Below are 13 films that contain mercury with their band gap and ionisation energy. All values were calculated with r2SCAN in VASP 6.6.1. The crystal structures themselves come from an earlier relaxation with PBEsol.

```
crystal            crystal structure                     film  band gap (eV)  ionisation energy (eV)
CdHg2Te2S(010)                     –   14 Å, S at the surface           0.42                   5.445
HgTe(10-10)                 wurtzite                   16.0 Å           0.44                   5.006
CdHg2Te2Se(010)                    –  14 Å, Se at the surface           0.65                   5.411
HgSe(110)                          –   9 Å, Se at the surface           0.80                   5.488
Hg5Se4S(11-20)                   R3m                    8.6 Å           0.84                   5.532
Zn3Hg2Te5(100)                 I-4m2                    6.6 Å           1.27                   5.084
HgCdTe2(11-20)                   R3m                    9.2 Å           1.29                   5.283
CdHgSeS(11-20)                   R3m                    8.5 Å           1.35                   5.851
ZnHgS2(11-20)                      –    8 Å, S at the surface           1.78                   6.094
Zn2Hg2TeS3(11-20)                  –   8 Å, Te at the surface           1.83                   5.644
Zn3CdHgS5(11-20)                 R3m                    5.9 Å           2.16                   6.117
Zn2CdHgS4(010)                    Cm                    7.9 Å           2.22                   6.247
Mg2ZnHg2Te5(010)                  Cm                    4.5 Å           2.29                   5.632
```

Broadly, the higher the ionisation energy, the larger the band gap, though the rule is not strict. CdHg2Te2S(010) has a higher ionisation energy than Zn3Hg2Te5(100) (5.445 eV against 5.084 eV), but its band gap, 0.42 eV, is smaller than that of Zn3Hg2Te5(100), 1.27 eV.